### Crystals of space group C222: density, mean nearest-neighbour distance and formation energy

I ran 10 crystals of space group C222 through UPET at the PET-OMat-S level. The table gives their density, mean nearest-neighbour distance and formation energy.

\begin{tabular}{lrrr}
\hline
crystal & density (g/cm³) & mean nearest-neighbour distance (Å) & formation energy (eV/atom) \\
\hline
ZrHfSn2S8 & 4.017 & 2.55 & -0.7998 \\
Ti2Si3Ge & 4.772 & 2.55 & -0.5054 \\
Ta2MoSi6 & 8.083 & 2.56 & -0.4599 \\
Cr2MoSi6 & 5.441 & 2.48 & -0.3533 \\
Sc2NbVGa4Sb4 & 6.934 & 2.80 & -0.2325 \\
GaGe2Sb3Se8 & 5.620 & 2.76 & -0.1703 \\
Ti2TaAl6 & 4.814 & 2.72 & -0.1400 \\
Mg4Sc2NbVSb4 & 5.232 & 2.92 & -0.0792 \\
CdAuSn8 & 7.654 & 2.94 & -0.0030 \\
Cr2MoSn6 & 7.915 & 2.92 & 0.3233 \\
\hline
\end{tabular}

If you sort by mean nearest-neighbour distance, the formation energy mostly rises along with it. A larger mean nearest-neighbour distance tends to mean a higher formation energy. Compare Sc2NbVGa4Sb4 with Ti2TaAl6. Sc2NbVGa4Sb4 has a larger mean nearest-neighbour distance (2.80 Å against 2.72 Å). Its formation energy, though, is lower: -0.2325 eV/atom against -0.1400 eV/atom.